Band gap, effective hole mass and effective electron mass for a set of crystals that contain aluminium

For 13 crystals that contain aluminium, band gap, effective hole mass and effective electron mass were calculated with CP2K 2026.2 at the PBE level, and the results are collected below. The column of mean atomic masses follows from each formula and needs no calculation.

| crystal | band gap (eV) | hole mass (mₑ) | electron mass (mₑ) | mean atomic mass (u) |
|---|---|---|---|---|
| Al3Sb2As (P3m1) | 0.3 | 0.169 | 0.09 | 66.6 |
| ScAlGa2Se6 (R3) | 0.5 | 0.915 | 0.07 | 68.5 |
| Al3In2As5 (R3m) | 0.5 | 0.119 | 0.05 | 68.5 |
| Al2PN (Pmc2_1) | 0.6 | 0.462 | 0.24 | 24.7 |
| Al8Sb4As3P (I-4m2) | 0.7 | 0.194 | 0.13 | 59.9 |
| Sc3AlInN5 (Cm) | 1.3 | 0.497 | 0.61 | 34.7 |
| AlGa4In3O12 (P-3m1) | 1.6 | 1.721 | 0.21 | 42.1 |
| Al2GaInN4 (Cm) | 1.6 | 0.534 | 0.18 | 36.8 |
| YAlGa2N4 (Pm) | 1.6 | 2.902 | 0.22 | 38.9 |
| Y3Sc2Al6InN12 (P31m) | 2.0 | 1.080 | 0.28 | 33.4 |
| YSc2Al2InN6 (P1) | 2.4 | 2.074 | 0.50 | 36.0 |
| La2ScAlO6 (P4/mmm) | 2.8 | 1.081 | 0.46 | 44.6 |
| YScAl2O6 (P2_1/c) | 3.3 | 1.540 | 0.51 | 28.4 |

For effective electron mass, the range runs from 0.05 mₑ for Al3In2As5 up to 0.61 mₑ for Sc3AlInN5. With some exceptions, the crystals whose effective electron mass is larger show a lower mean atomic mass. Against this trend, Sc3AlInN5 has a larger effective electron mass than Al2PN (0.61 mₑ and 0.24 mₑ), but its mean atomic mass of 34.7 u is higher than the 24.7 u of Al2PN. Another exception concerns La2ScAlO6 and Al2GaInN4. With 0.46 mₑ against 0.18 mₑ, La2ScAlO6 has the larger effective electron mass of the two, but its mean atomic mass (44.6 u) is higher than that of Al2GaInN4 (36.8 u).